I calculated the Fermi velocity and lattice parameter a of 8 crystals of space group Imm2 with PBE in CP2K 2026.2, and the results are in the table below.

```
crystal  mean Fermi velocity (×10⁵ m/s)   a (Å)
Ta2GeTe                            3.69  3.5592
Nb2AsP                             3.03  3.3866
NbVP2                              2.39  3.2456
NbW2Mo                             7.54  3.2044
TaWN2                              5.42  2.9122
AlNiCu                             6.29  2.7180
VNiPd                              3.27  2.6933
VNiPt                              3.49  2.6887
```

The Fermi velocity ranges from 2.39 ×10⁵ m/s for NbVP2 to 7.54 ×10⁵ m/s for NbW2Mo. Comparing the lattice parameter a with the Fermi velocity, there is no clear relation between them for this set of crystals. On average, the Fermi velocity is 3.05 ×10⁵ m/s for the 3 crystals that contain vanadium and 5.19 ×10⁵ m/s for the remaining ones. Although AlNiCu and VNiPd are close in lattice parameter a (2.7180 Å against 2.6933 Å), their Fermi velocities are well apart, at 6.29 ×10⁵ m/s and 3.27 ×10⁵ m/s.